### Films with (010) faces that contain nitrogen, computed work function, surface energy and density of states near the Fermi level

10 films with (010) faces that contain nitrogen are listed below with their work function, surface energy and density of states near the Fermi level. All values were calculated with r2SCAN in VASP.

| crystal | crystal structure | film | work function (eV) | surface energy (J/m²) | DOS within 0.2 eV of the Fermi level (states/eV per atom) |
|---|---|---|---|---|---|
| Ti2CN(010) | Cmmm | 10.6 Å | 3.36 | 1.61 | 0.325 |
| Ti3MoN2(010) | Imm2 | 4.2 Å | 3.30 | 1.93 | 0.887 |
| Ta2MoCN2(010) | Amm2 | 18.2 Å | 4.50 | 3.52 | 0.318 |
| HfTi2CN2(010) | Immm | 6.6 Å | 2.82 | 1.54 | 0.293 |
| ZrHf4N5(010) | Immm | 4.5 Å | 2.83 | 1.66 | 0.466 |
| Ba6NO3F2(010) | C2/m | 5.9 Å | 2.18 | 0.50 | 0.341 |
| ZrMo2N3(010) | Cmc2_1 | 15.0 Å | 3.94 | 1.87 | 0.429 |
| ZrHfTiN3(010) | Imm2 | 4.4 Å | 2.58 | 1.59 | 0.508 |
| ZrHfN2(010) | C2/m | 6.3 Å | 3.94 | 2.58 | 0.512 |
| HfTiCrN3(010) | Imm2 | 4.3 Å | 2.98 | 1.30 | 0.270 |

Ba6NO3F2(010) sits at the bottom in surface energy with 0.50 J/m². Ta2MoCN2(010) sits at the top with 3.52 J/m². Where the surface energy is higher, the work function is usually larger too. ZrHfTiN3(010) runs against this: its surface energy is higher than that of HfTiCrN3(010) (1.59 J/m² against 1.30 J/m²), yet its work function is smaller (2.58 eV against 2.98 eV). Of the listed crystals, 3 contain molybdenum. Their mean surface energy is 2.44 J/m², against 1.54 J/m² for the remainder.